Point defects in crystals that contain lithium: substitution energy, gap between filled and empty levels, maximum atomic spin moment and change in volume per atom

The table lists 6 point defects in crystals that contain lithium with their substitution energy, gap between filled and empty levels, maximum atomic spin moment and change in volume per atom. We calculate all values with PBEsol in the unnamed code.

```
crystal    crystal structure                      defect  substitution energy (eV)  gap between filled and empty levels (eV)  max. spin moment of an atom (μB)  change in volume (%)
NaLiCr2F8               Immm  Pb-doped, cell of 36 atoms                       2.2                                     0.000                             2.318                   6.3
LiCl               rock salt  Mg-doped, cell of 54 atoms                       3.1                                     0.244                             0.289                   2.5
Li2PNO2               Cmc2_1  Ge-doped, cell of 36 atoms                       4.6                                     0.000                             0.201                   2.9
LiNbO3                   R-3   F-doped, cell of 40 atoms                       0.5                                     0.269                             0.175                   0.5
Li2O                    Pnma  Cd-doped, cell of 48 atoms                       4.6                                     0.056                             0.160                   6.0
NaLi4F5               I4/mmm  Cd-doped, cell of 50 atoms                       5.5                                     0.276                             0.135                   6.1
```

The maximum atomic spin moment and the gap between filled and empty levels tend to move in opposite directions. A larger maximum atomic spin moment usually goes with a smaller gap between filled and empty levels. An exception is Mg-doped LiCl against Ge-doped Li2PNO2. Its maximum atomic spin moment is larger (0.289 μB against 0.201 μB), yet its gap between filled and empty levels is larger (0.244 eV against 0.000 eV).